Crystals with the fcc structure and their Debye temperature and lattice parameter a

Here we have 6 crystals with the fcc structure, and for each of them the Debye temperature and lattice parameter a as calculated with EAM. The calculations were run in LAMMPS 22 Jul 2025.

```
crystal  elastic Debye temperature (K)   a (Å)
Cu                              340.29  3.6149
Co                              391.46  3.5486
Ru                              573.65  3.8541
Re                              377.03  3.8967
Zr                              242.19  4.5317
Pb                               71.55  4.9493
```

No crystal in the table exceeds Ru in Debye temperature, which reaches 573.65 K there, and none falls below Pb, at 71.55 K. On the whole, crystals with a larger lattice parameter a have a lower Debye temperature, though there are exceptions. The tendency does not always hold. For Ru the lattice parameter a is 3.8541 Å, for Cu it is 3.6149 Å. The Debye temperature of Ru is 573.65 K, which is higher than the 340.29 K of Cu.